# Density and volume per atom calculated for crystals of space group P6_422 that contain silicon

Using the unnamed code, the density and volume per atom were calculated at the PBE level for 6 crystals of space group P6_422 that contain silicon, and the values are summarised in the following table. Mean atomic masses were computed from the chemical formulae and do not depend on the calculations.

```
crystal  density (g/cm³)  mean atomic mass (u)  volume per atom (Å³)
Co2Si               7.39                    49                  10.9
VSi2                4.64                    36                  12.8
WSi2                9.75                    80                  13.6
TaSi2               8.95                    79                  14.7
NbSi2               5.60                    50                  14.7
Si                  2.57                    28                  18.1
```

The density and the mean atomic mass broadly increase together across the table. Co2Si and NbSi2 depart from this pattern: with 7.39 g/cm³ against 5.60 g/cm³, Co2Si has the higher density, yet its mean atomic mass of 49 u is lower than the 50 u found for NbSi2. Since density is the mean atomic mass divided by the volume per atom, the larger volume per atom of NbSi2 (14.7 Å³, compared with 10.9 Å³ for Co2Si) accounts for its lower density, even though its atoms are heavier. Of the crystals considered, WSi2 has the highest density, at 9.75 g/cm³, whereas Si, at 2.57 g/cm³, has the lowest. In the series VSi2 4.64 g/cm³, NbSi2 5.60 g/cm³, TaSi2 8.95 g/cm³, in which a single element is replaced by the next one down its group, the density increases at each step.